**Point defects in crystals that contain oxygen: change in volume per atom, substitution energy and distance to the site's neighbours**

PBE calculations in the unnamed plane-wave code give the change in volume per atom, substitution energy and distance to the site's neighbours of the 8 point defects in crystals that contain oxygen listed here.

| crystal | crystal structure | defect | change in volume (%) | substitution energy (eV) | mean distance to neighbours (Å) |
|---|---|---|---|---|---|
| Cu2O | Pn-3m | Mn-doped, cell of 48 atoms | 0.6 | -0.1 | 1.90 |
| Y2Ge2O7 | Fd-3m | Al-doped, cell of 44 atoms | 0.0 | -1.4 | 1.94 |
| SrTiO3 | cubic perovskite | Fe-doped, cell of 40 atoms | -0.6 | 6.2 | 1.95 |
| ScBiO3 | R3c | Mn-doped, cell of 30 atoms | -1.3 | 5.0 | 2.08 |
| Ti2CoNiO6 | R3 | Fe-doped, cell of 40 atoms | 0.1 | -0.6 | 2.09 |
| Ta2O2F3 | C2/c | Nb-doped, cell of 28 atoms | 0.2 | -0.3 | 2.12 |
| Zn3CdO4 | Cm | Y-doped, cell of 32 atoms | 2.8 | -4.2 | 2.17 |
| MnIn2FeO6 | P-6m2 | Hg-doped, cell of 30 atoms | -0.5 | 3.2 | 2.40 |

Change in volume per atom and substitution energy tend to move in opposite directions, a larger change in volume per atom mostly paired with a lower substitution energy. One exception is Mn-doped Cu2O. Its change in volume per atom is larger than that of Al-doped Y2Ge2O7, 0.6 % against 0.0 %, but its substitution energy is higher, -0.1 eV against -1.4 eV. The change in volume per atom is largest for Y-doped Zn3CdO4 and smallest for Mn-doped ScBiO3, at 2.8 % and -1.3 %. The energies given are for neutral defects whose atoms come from or go to the pure elements.